Computed mean nearest-neighbour distance, lattice parameter b and lattice parameter c for crystals of space group P-1 that contain iodine

For 6 crystals of space group P-1 that contain iodine, the table lists mean nearest-neighbour distance, lattice parameter b and lattice parameter c. These are calculated values, obtained with rVV10 in the unnamed plane-wave code.

```
crystal,mean nearest-neighbour distance (Å),b (Å),c (Å)
HgH4C3I2N,1.58,8.3113,10.906
H2C9S2I2N2,1.43,8.1545,10.481
H2C6S2I2O,1.44,7.4907,9.746
H7C14IN2,1.23,8.0812,9.659
TeH2C6S2I2,1.53,8.1345,9.523
H2SeC6S2I2,1.51,8.4326,8.913
```

As far as this table goes, knowing the lattice parameter c of a crystal tells you little about its lattice parameter b. Split the table into the 3 crystals that contain nitrogen and the rest, and the mean lattice parameter c is 10.349 Å in the first group and 9.394 Å in the second. Of all the crystals here, HgH4C3I2N has the largest lattice parameter c (10.906 Å) and H2SeC6S2I2 the smallest (8.913 Å).